Data for crystals of two elements: volume per atom and density

This table holds calculated volume per atom and density for 7 crystals of two elements. I ran the calculations in VASP 6.6.1 at the PBE level. The mean atomic mass in the table is not a calculated result. It follows from the formula.

```
crystal,structure,mean atomic mass (u),volume per atom (Å³),density (g/cm³)
SiB5,P3m1,13.69,8.3,2.75
CsH3,P1,33.98,19.9,2.84
Al2Cu,P-1,39.17,14.8,4.41
PbB,wurtzite,109.00,20.9,8.65
Hf2O3,P2_12_12,81.00,12.0,11.24
OsO,CsCl type,103.11,10.9,15.75
Pt3Te,P6_3/mmc,178.21,17.5,16.90
```

The density ranges from 2.75 g/cm³ for SiB5 to 16.90 g/cm³ for Pt3Te. In most pairs of crystals, the one with the higher density also has the higher mean atomic mass. I note Hf2O3 and PbB as one departure from the rule. The density of Hf2O3 (11.24 g/cm³) is higher than that of PbB (8.65 g/cm³), and still its mean atomic mass, 81.00 u, is lower than 109.00 u. Although the atoms of PbB are heavier than those of Hf2O3, PbB has the lower density, because its volume per atom is 20.9 Å³ compared with 12.0 Å³.

As is usual for PBE, the calculated volumes are slightly larger than measured, so the densities come out slightly low.